The table lists the density, formation energy and volume per atom of 12 crystals that contain lead, calculated with PBE in VASP. The column for mean atomic mass is derived from the formula, not from the calculations.

| crystal | structure | density (g/cm³) | mean atomic mass (u) | formation energy (eV/atom) | volume per atom (Å³) |
|---|---|---|---|---|---|
| HfNbPb2O6 | P4/mmm | 9.29 | 78.2 | -2.269 | 13.980 |
| Ba7CaPb8O24 | Pm-3m | 7.71 | 76.1 | -1.636 | 16.375 |
| Pd5GePb | R3m | 10.80 | 116.0 | -0.160 | 17.829 |
| CdNi2Pb | P-6m2 | 9.89 | 109.2 | 0.018 | 18.335 |
| Ba2PbO4 | Pbam | 7.04 | 78.0 | -1.975 | 18.386 |
| Pd5SnPb | R3m | 11.04 | 122.6 | -0.262 | 18.435 |
| Si14GePb | P-42m | 3.23 | 42.1 | 0.094 | 21.615 |
| ZnPb2S3 | P-3m1 | 6.84 | 96.0 | -0.457 | 23.315 |
| Ga2Pb | cubic Laves | 8.15 | 115.5 | 0.033 | 23.531 |
| Cd2AgAuPb2 | F222 | 10.62 | 157.3 | -0.028 | 24.614 |
| HgPbSeS | R3m | 8.32 | 129.7 | -0.253 | 25.872 |
| Sn4PbSe5 | I4/mmm | 6.33 | 107.7 | -0.460 | 28.240 |

In most cases, the crystals with the higher mean atomic mass also have the higher density. Sn4PbSe5 and Ba7CaPb8O24 run against this tendency. Sn4PbSe5 has the higher mean atomic mass of the two (107.7 u against 76.1 u), yet its density is lower (6.33 g/cm³ against 7.71 g/cm³). For Sn4PbSe5, the volume per atom is 28.240 Å³. For Ba7CaPb8O24, it is 16.375 Å³. This difference explains why Sn4PbSe5 is the less dense crystal although its atoms are heavier. Density is the mean atomic mass divided by the volume per atom. The density is highest for Pd5SnPb and lowest for Si14GePb. CdNi2Pb and Sn4PbSe5 have nearly the same mean atomic mass, 109.2 u and 107.7 u, but their density differs clearly, 9.89 g/cm³ against 6.33 g/cm³.